## Computed mean nearest-neighbour distance and formation energy of crystals of space group P422

Here are the calculated mean nearest-neighbour distance and formation energy for 11 crystals of space group P422, obtained with r2SCAN in VASP. Unlike the other columns, the mean atomic mass follows directly from the formula.

\begin{tabular}{lrrr}
\hline
crystal & mean atomic mass (u) & mean nearest-neighbour distance (Å) & formation energy (eV/atom) \\
\hline
K3NaIn4Te8 & 101 & 3.036 & -0.85 \\
KNa3In4Te8 & 99 & 3.019 & -0.78 \\
TaNbTe8 & 129 & 2.893 & -0.32 \\
In8Cu2AgAu & 113 & 2.844 & -0.07 \\
TaNbSe8 & 91 & 2.567 & -0.58 \\
TaNbS8 & 53 & 2.246 & -0.65 \\
ZrHfSn2O8 & 53 & 2.033 & -2.78 \\
ZrHfTi2O8 & 41 & 1.922 & -3.58 \\
ZrHfV2O8 & 42 & 1.890 & -3.22 \\
ZrHfGe2O8 & 45 & 1.855 & -2.83 \\
ZrHfSi2O8 & 38 & 1.751 & -3.36 \\
\hline
\end{tabular}

- In most cases, the crystal with the larger mean nearest-neighbour distance also has the higher mean atomic mass.
- Not every pair follows the tendency. K3NaIn4Te8 has a larger mean nearest-neighbour distance than TaNbTe8 (3.036 Å against 2.893 Å), yet its mean atomic mass of 101 u is lower than the 129 u of TaNbTe8.
- KNa3In4Te8 and In8Cu2AgAu do not fit the tendency either. With 3.019 Å, the mean nearest-neighbour distance of KNa3In4Te8 is larger than the 2.844 Å of In8Cu2AgAu, but the mean atomic mass of KNa3In4Te8 is lower, at 99 u against 113 u.
- The mean nearest-neighbour distance increases step by step along ZrHfSi2O8 1.751 Å, ZrHfGe2O8 1.855 Å, ZrHfSn2O8 2.033 Å, where only one element moves down a group.